### Calculated electron mean free path at 300 K, product of resistivity and mean free path, electron–phonon coupling constant and c-axis phonon-limited resistivity at 300 K for crystals of space group P4/nmm

The electron mean free path at 300 K, product of resistivity and mean free path, electron–phonon coupling constant and c-axis phonon-limited resistivity at 300 K shown for these 18 crystals of space group P4/nmm come from r2SCAN calculations run in the unnamed plane-wave code.

| crystal | electron mean free path at 300 K (nm) | resistivity × mean free path (×10⁻¹⁶ Ω m²) | electron–phonon coupling λ | c-axis phonon-limited resistivity at 300 K (μΩ cm) |
|---|---|---|---|---|
| NiPtGe | 26.01 | 28.8 | 0.1 | 14.02 |
| NiPdGe | 25.21 | 27.6 | 0.1 | 12.29 |
| ScHfSn | 6.90 | 24.4 | 0.3 | 97.61 |
| BaMgGa | 4.57 | 20.7 | 0.4 | 550.07 |
| TiTaN | 5.33 | 16.7 | 0.4 | 59.00 |
| TiAu | 8.93 | 14.0 | 0.2 | 32.80 |
| ZrTiSi | 3.37 | 12.3 | 0.5 | 86.99 |
| HfTiSi | 3.73 | 11.9 | 0.4 | 65.28 |
| TiCuW | 9.54 | 11.9 | 0.3 | 23.39 |
| ZrTaN | 6.25 | 11.3 | 0.5 | 29.05 |
| TiCu | 6.29 | 11.2 | 0.3 | 25.72 |
| TiVSi | 3.93 | 11.1 | 0.4 | 57.41 |
| V2Pd | 4.68 | 9.1 | 0.6 | 68.19 |
| Cu2Sn | 13.75 | 8.3 | 0.4 | 7.30 |
| TiNbCu | 3.16 | 7.9 | 0.7 | 55.44 |
| PdRu | 7.09 | 5.3 | 0.5 | 18.05 |
| NiRu | 4.78 | 4.5 | 0.5 | 13.42 |
| RhRu | 5.51 | 4.1 | 0.6 | 10.72 |

At 28.8 ×10⁻¹⁶ Ω m², the product of resistivity and mean free path of NiPtGe is the largest in the table. That of RhRu, at 4.1 ×10⁻¹⁶ Ω m², is the smallest. Where the product of resistivity and mean free path is larger, the electron–phonon coupling constant is usually smaller. ZrTiSi runs against this: its product of resistivity and mean free path is larger than that of TiVSi (12.3 ×10⁻¹⁶ Ω m² against 11.1 ×10⁻¹⁶ Ω m²), yet its electron–phonon coupling constant is larger (0.5 against 0.4). For the 3 crystals that contain ruthenium, the mean product of resistivity and mean free path comes to 4.6 ×10⁻¹⁶ Ω m². For the others it comes to 15.1 ×10⁻¹⁶ Ω m².